# Crystals that contain indium: calculated band gaps

The values in the table below are the band gaps of 9 crystals that contain indium, calculated with PBE using GPAW 26.7.0. Before these calculations, the structures were relaxed with r2SCAN. The mean atomic mass in the table is not a result of the calculations but follows directly from the formula.

\begin{tabular}{lrrr}
\hline
crystal & structure & band gap (eV) & mean atomic mass (u) \\
\hline
KInTeS & Pmm2 & 0.00 & 78.4 \\
In3Cu5O4 & Cm & 0.00 & 60.5 \\
ZnIn2Se4 & I-42m & 0.92 & 87.3 \\
In2PO5 & P-1 & 2.30 & 42.6 \\
Al3Ga2InAs2P4 & Cm & 1.50 & 50.7 \\
Sc2Al3InN6 & Amm2 & 1.59 & 30.8 \\
GaIn2 & P-62m & 0.00 & 99.8 \\
InSiPb & P6\_3/mmc & 0.00 & 116.7 \\
AlInAsP & P3m1 & 0.73 & 61.9 \\
\hline
\end{tabular}

The mean band gap is 1.51 eV for the 3 crystals that contain phosphorus and 0.42 eV for all the others. The band gap tends to move opposite to the mean atomic mass, in the sense that crystals whose mean atomic mass is higher mostly have a smaller band gap. An example that does not follow the pattern is ZnIn2Se4, whose mean atomic mass of 87.3 u exceeds the 60.5 u of In3Cu5O4, while the band gap of ZnIn2Se4 (0.92 eV) is larger than that of In3Cu5O4 (0.00 eV).